# Crystals that contain carbon: maximum zone-centre phonon frequency without LO shift, elastic constant C12 and elastic constant C11

For 7 crystals that contain carbon, the maximum zone-centre phonon frequency without LO shift, elastic constant C12 and elastic constant C11 were calculated with MACE-MPA-0 using MACE, and the results are given below.

| crystal | structure | max. phonon at Γ, no LO shift (cm⁻¹) | C12 (GPa) | C11 (GPa) |
|---|---|---|---|---|
| ZrGeC2 | R3m | 582 | 239.00 | 6 |
| VW4C5 | P-6m2 | 659 | 290.38 | 777 |
| LaC6 | P6_3/mmc | 1174 | 41.90 | 530 |
| Zr2CN4 | P-3m1 | 2038 | 115.35 | 196 |
| Ge2SnC3 | P3m1 | 868 | 96.42 | 248 |
| Ti4AlAsC2 | P-6m2 | 540 | 111.78 | 281 |
| Si5Ge5C2 | P3m1 | 644 | 61.06 | 120 |

The maximum zone-centre phonon frequency without LO shift showed no clear dependence on elastic constant C12 across the table. Zr2CN4 had the highest maximum zone-centre phonon frequency without LO shift in the table (2038 cm⁻¹), and Ti4AlAsC2 had the lowest maximum zone-centre phonon frequency without LO shift (540 cm⁻¹).